Below you'll find 9 crystals of space group P2_1/c that contain arsenic with their lattice parameter a and band gap. These are calculated values. The method was PBEsol, run in GPAW 26.7.0.

```
crystal   a (Å)  band gap (eV)
OsAsS      5.92           1.21
CoAs2      5.86           0.15
BiAsO4     6.75           3.25
SrGa2As2   7.27           0.94
RhAs2      6.06           0.27
PdPtAs4    5.99           0.00
IrAs2      6.06           0.87
RuAsS      5.89           0.97
CaGa2As2   7.07           0.90
```

Band gap and lattice parameter a don't seem to be related here in any clear way. SrGa2As2 has the largest lattice parameter a in the table, at 7.27 Å. CoAs2 has the smallest, at 5.86 Å.